**Table of mean nearest-neighbour distance, density and band gap for crystals that contain strontium**

The table lists mean nearest-neighbour distance, density and band gap for 8 crystals that contain strontium, all calculated at the SG4 level with VASP.

```
crystal	structure	mean nearest-neighbour distance (Å)	density (g/cm³)	band gap (eV)
BaSrTe2	R-3m	3.36	5.13	1.42
SrAg2Ge2	I4/mmm	2.71	7.16	0.00
SrPd2Ge2	I4/mmm	2.68	7.63	0.00
SrCu2Ge2	I4/mmm	2.61	6.64	0.00
SrNi2Ge2	I4/mmm	2.53	6.72	0.00
SrZn2N2	P-3m1	2.22	6.18	0.53
SrBi2O6	P-31m	2.17	6.89	1.32
SrBiAsO6	P312	1.97	6.02	1.70
```

A larger band gap tends to come with a lower density in this set. SrBi2O6 and SrCu2Ge2 go against this: SrBi2O6 has the larger band gap (1.32 eV against 0.00 eV), yet its density is higher, 6.89 g/cm³ against 6.64 g/cm³.